We calculated mean nearest-neighbour distance and band gap for 9 crystals that contain silicon with PBE+D3, using VASP 6.6.1. The table gives the results.

```
crystal   structure  mean nearest-neighbour distance (Å)  band gap (eV)
ZnSiN2          R3m                               1.7829            0.7
SiGe9           R3m                               2.4695            0.0
MgSiN2          R3m                               1.7855            1.6
CdSiN2          R3m                               1.8382            0.0
SiSn3          P3m1                               2.7040            0.0
SiGeS4          I-4                               2.1610            2.2
Si3N4        P6_3/m                               1.7394            4.3
CaIn2Si2       P4mm                               2.7807            0.0
SiO2           Ima2                               1.6205            5.6
```

A larger band gap generally goes with a smaller mean nearest-neighbour distance in this set. One exception is SiGeS4 compared with ZnSiN2: its band gap is larger (2.2 eV against 0.7 eV), but its mean nearest-neighbour distance is larger (2.1610 Å against 1.7829 Å).